The table lists 21 crystals that contain magnesium with their minimum optical phonon frequency, band gap and density of states near the Fermi level. We calculated these values with LDA, using GPAW 26.7.0.

\begin{tabular}{lrrr}
\hline
crystal & min. optical phonon at Γ (cm⁻¹) & band gap (eV) & DOS within 0.2 eV of the Fermi level (states/eV per atom) \\
\hline
MgPd3 (Cu3Au type) & 144 & 0.00 & 0.976 \\
MgNiAs (half-Heusler) & 183 & 0.00 & 0.503 \\
MgNiP (half-Heusler) & 228 & 0.00 & 0.497 \\
LiMgRhSn (F-43m) & 152 & 0.00 & 0.402 \\
MgAgSn (half-Heusler) & 146 & 0.00 & 0.341 \\
MgCuSn (half-Heusler) & 170 & 0.00 & 0.330 \\
MgZnCd2 (Heusler) & 90 & 0.00 & 0.302 \\
MgAg2 (Immm) & 112 & 0.00 & 0.295 \\
LiMgPdSn (F-43m) & 134 & 0.00 & 0.260 \\
MgZnCu2 (Heusler) & 130 & 0.00 & 0.255 \\
MgAgPdSn (F-43m) & 86 & 0.00 & 0.252 \\
MgCuPdSn (F-43m) & 94 & 0.00 & 0.240 \\
MgB2 (P6/mmm) & 351 & 0.00 & 0.230 \\
MgZnSn (half-Heusler) & 162 & 0.00 & 0.225 \\
MgCuBi (half-Heusler) & 148 & 0.00 & 0.179 \\
MgAuSb (half-Heusler) & 129 & 0.00 & 0.176 \\
LiMgAgSn (F-43m) & 120 & 0.00 & 0.175 \\
MgCuSb (half-Heusler) & 172 & 0.00 & 0.139 \\
MgTiB4 (P6/mmm) & 234 & 0.00 & 0.137 \\
Mg2Pb (antifluorite) & 179 & 0.00 & 0.077 \\
Mg2Sn (antifluorite) & 196 & 0.00 & 0.072 \\
\hline
\end{tabular}

The minimum optical phonon frequency reaches its maximum of 351 cm⁻¹ for MgB2. Its minimum, 86 cm⁻¹, belongs to MgAgPdSn. No systematic dependence of the minimum optical phonon frequency on the density of states near the Fermi level appears in these data. We separate the 4 crystals that contain palladium from the rest. Their mean minimum optical phonon frequency is 114 cm⁻¹, against 171 cm⁻¹ for the others. The results say nothing about whether all of these crystals can be made. Several may exist only on paper.